On the volume per atom and band gap of crystals that contain oxygen

We calculated the volume per atom and band gap of 9 crystals that contain oxygen with rMS-RPBEl, running VASP 6.6.1, and the values are set out in the table below. The mean atomic mass listed in the table followed from the formula alone, not from the calculations.

```
crystal           structure  mean atomic mass (u)  volume per atom (Å³)  band gap (eV)
MgGeO3                 Cmcm                    29                  9.40           2.95
ZrO2                 P2_1/c                    41                 12.05           3.98
GaAgO2                 R-3m                    52                 12.38           0.62
SrTaO3     cubic perovskite                    63                 13.42           0.00
CdHg3O4               Pm-3m                    97                 14.56           0.00
HgO               rock salt                   108                 14.85           0.00
Ca6SiSnO2            P4/mmm                    42                 22.63           0.19
Ca3SnO                Pm-3m                    51                 23.55           0.15
Sr3ZnO                Pm-3m                    69                 28.89           0.00
```

In most cases, a crystal with a higher mean atomic mass than another had a smaller band gap. This did not hold for ZrO2 and MgGeO3. The mean atomic mass of ZrO2 was higher (41 u against 29 u), while its band gap was larger (3.98 eV against 2.95 eV).